Crystals of space group R-3m that contain chlorine and their volume per atom and band gap

This section treats 6 crystals of space group R-3m that contain chlorine. The table gives their volume per atom and band gap, each computed with PBE+D3 in CP2K 2026.2.

| crystal | volume per atom (Å³) | band gap (eV) |
|---|---|---|
| CsRbCl2 | 41.92 | 4.71 |
| Cs2ClF | 36.03 | 4.83 |
| CdCl2 | 25.37 | 3.34 |
| Sr2NCl | 23.02 | 1.92 |
| NaAgCl2 | 22.08 | 2.43 |
| AlAuCl4 | 22.03 | 0.00 |

As a rule, though not without exception, the crystals with the larger band gap also show the larger volume per atom. Compare Cs2ClF with CsRbCl2. The band gap of Cs2ClF is larger (4.83 eV against 4.71 eV), while its volume per atom is smaller (36.03 Å³ against 41.92 Å³). The volume per atom spans a range from 22.03 Å³ for AlAuCl4 to 41.92 Å³ for CsRbCl2.

With PBE+D3, calculated band gaps typically fall below the measured values.